**Computed densities of states at the Fermi level of crystals of two elements**

This record gives calculated densities of states at the Fermi level for 6 crystals of two elements. The calculations were run in VASP 6.6.1 with LAK. The crystal structures had been relaxed with LDA beforehand. No calculation was needed for the mean atomic mass, which followed from the formula.

\begin{tabular}{lrrr}
\hline
crystal & structure & mean atomic mass (u) & DOS at the Fermi level (states/eV per atom) \\
\hline
ZrN & rock salt & 52.6 & 0.31 \\
ZrN & zinc blende & 52.6 & 0.31 \\
ZrN & NiAs type & 52.6 & 0.30 \\
MnNi3 & Cu3Au type & 57.8 & 0.35 \\
Rh3Ir & P-6m2 & 125.2 & 1.24 \\
Pd3Ir & P-6m2 & 127.9 & 1.67 \\
\hline
\end{tabular}

Pd3Ir came out with the highest density of states at the Fermi level, 1.67 states/eV per atom. At the other end, ZrN (NiAs type) gave 0.30 states/eV per atom. Crystals with a higher density of states at the Fermi level generally had a higher mean atomic mass as well. The 3 crystals that contain zirconium had a mean density of states at the Fermi level of 0.31 states/eV per atom, the others one of 1.09 states/eV per atom.